I calculated densities for 9 crystals that contain manganese with LDA, using ABINIT 10.8.3. The results are collected in the table below. The mean atomic mass is not a result of the calculations. It follows directly from the formula.

| crystal | mean atomic mass (u) | density (g/cm³) |
|---|---|---|
| MnO (wurtzite) | 35 | 4.66 |
| MnO2 (R-3m) | 29 | 4.76 |
| MnO2 (P-3m1) | 29 | 4.81 |
| MnBr2 (CdI2 type) | 72 | 4.84 |
| MnSe (zinc blende) | 67 | 4.93 |
| MnSe (rock salt) | 67 | 6.42 |
| MnPt (P4/mmm) | 125 | 14.91 |
| MnIr (R-3m) | 124 | 16.78 |
| MnIr (P4/mmm) | 124 | 17.00 |

The mean atomic mass and the density tend to rise together: a higher mean atomic mass usually comes with a higher density. An exception is MnO: its mean atomic mass (35 u) is higher than that of MnO2 (P-3m1) (29 u), yet its density (4.66 g/cm³) is lower than that of MnO2 (P-3m1) (4.81 g/cm³).

I find MnO less dense than MnO2 (P-3m1) despite its heavier atoms. The volume per atom explains it: 12.6 Å³ against 10.0 Å³. Density is mean atomic mass over volume per atom, so the larger volume of MnO more than offsets its heavier atoms. I separated the 3 crystals that contain oxygen from the rest. Their mean density is 4.74 g/cm³, that of the rest 10.81 g/cm³.